### A table of density of states near the Fermi level and work function for films that contain silicon

Below are the density of states near the Fermi level and work function of 10 films that contain silicon. None of these numbers comes from experiment. They were all calculated in VASP 6.6.1 at the LDA level. Keep in mind where the structures come from. They were relaxed earlier with PBEsol.

\begin{tabular}{lrrrr}
\hline
crystal & crystal structure & film & DOS within 0.2 eV of the Fermi level (states/eV per atom) & work function (eV) \\
\hline
HfNiSiGe(100) & Pmn2\_1 & 7.8 Å & 0.45 & 4.44 \\
SiC(010) & Cm & 7.2 Å & 0.23 & 4.93 \\
CoSi2(111) & fluorite & 15.3 Å & 0.46 & 5.29 \\
TiNiSi2(100) & Pmmn & 7.7 Å & 0.56 & 4.82 \\
ZrTiSi4(010) & Amm2 & 5.4 Å & 0.81 & 4.60 \\
PtIrSiGe(010) & P2\_1/m & 7.2 Å & 0.47 & 5.05 \\
TiSi2(001) & Cmcm & 5.3 Å & 0.47 & 4.70 \\
Li2Si(11-20) & R-3m & 6.5 Å & 0.25 & 3.71 \\
TiSi(001) & Pnma & 14.9 Å & 0.70 & 4.29 \\
TiSiGe(001) & C2/c & 4.3 Å & 0.80 & 4.18 \\
\hline
\end{tabular}

Look at the density of states near the Fermi level and work function columns side by side. No clear trend appears in this set. Which crystal has the highest density of states near the Fermi level? It is ZrTiSi4(010), at 0.81 states/eV per atom. The lowest belongs to SiC(010), at 0.23 states/eV per atom.